# A comparison of c-axis phonon-limited resistivity at 300 K, formation energy and lattice parameter c across crystals of space group P-6m2 that contain nitrogen

The c-axis phonon-limited resistivity at 300 K, formation energy and lattice parameter c of 7 crystals of space group P-6m2 that contain nitrogen are given in the table below. None of these values is measured: each was calculated with PBEsol in ABINIT.

\begin{tabular}{lrrr}
\hline
crystal & c-axis phonon-limited resistivity at 300 K (μΩ cm) & formation energy (eV/atom) & c (Å) \\
\hline
ZrHfN2 & 8.3 & -1.9230 & 5.413 \\
ZrMoN2 & 91.3 & -1.0734 & 5.580 \\
HfTaN2 & 13.6 & -1.5934 & 5.514 \\
HfTiN2 & 11.4 & -1.8558 & 5.223 \\
ZrNbN2 & 15.6 & -1.6179 & 5.519 \\
HfNbN2 & 15.7 & -1.6041 & 5.500 \\
TiNbN2 & 58.9 & -1.5053 & 5.521 \\
\hline
\end{tabular}

The c-axis phonon-limited resistivity at 300 K ranges from 8.3 μΩ cm for ZrHfN2 up to 91.3 μΩ cm for ZrMoN2. On the whole, crystals with a higher formation energy also have a higher c-axis phonon-limited resistivity at 300 K, although the pattern is not perfect.

HfTaN2 goes against this. Its formation energy is higher than that of ZrNbN2 (-1.5934 eV/atom against -1.6179 eV/atom), yet its c-axis phonon-limited resistivity at 300 K is lower (13.6 μΩ cm against 15.6 μΩ cm). The c-axis phonon-limited resistivity at 300 K does not change in one direction along the series TiNbN2 58.9 μΩ cm, ZrNbN2 15.6 μΩ cm, HfNbN2 15.7 μΩ cm, even though only a single element is swapped down the group.